### Films that contain nitrogen: ionisation energy, band gap and electron affinity

Each of the 9 films that contain nitrogen below appears with its ionisation energy, band gap and electron affinity. The values come from calculations with rev-vdW-DF2 in VASP. Before these calculations, the crystal structures had been relaxed with PBEsol.

```
crystal          crystal structure                     film  ionisation energy (eV)  band gap (eV)  electron affinity (eV)
Si2GeN4(010)                P2_1/m                    4.4 Å                   6.107           0.67                     5.4
LiSiNO(100)                 Pca2_1                    5.2 Å                   6.053           3.39                     2.7
GaAlN2(11-20)                 P3m1                    9.4 Å                   6.048           2.27                     3.8
Sc2GaN3(10-10)               P-3m1                    5.4 Å                   5.444           1.87                     3.6
ScInN2(010)                   Pmmn                    6.9 Å                   4.392           1.26                     3.1
Sc2InN3(10-10)               P-3m1                   14.0 Å                   3.971           0.21                     3.8
YAl2N3(110)                 Cmc2_1                    5.0 Å                   3.728           1.50                     2.2
Li3Mg4CuN4(101)                  –  12 Å, Cu at the surface                   3.626           1.08                     2.6
LiMgN(101)                       –  12 Å, Li at the surface                   3.448           1.18                     2.3
```

Crystals with a higher ionisation energy tend to have a larger electron affinity as well. LiSiNO(100) and Sc2InN3(10-10) run against this trend: LiSiNO(100) has the higher ionisation energy (6.053 eV against 3.971 eV), yet its electron affinity is smaller, 2.7 eV against 3.8 eV. A mean electron affinity of 2.5 eV characterizes the 3 crystals that contain lithium, while the remaining crystals average 3.6 eV. The electron affinity ranges from 2.2 eV for YAl2N3(110) to 5.4 eV for Si2GeN4(010).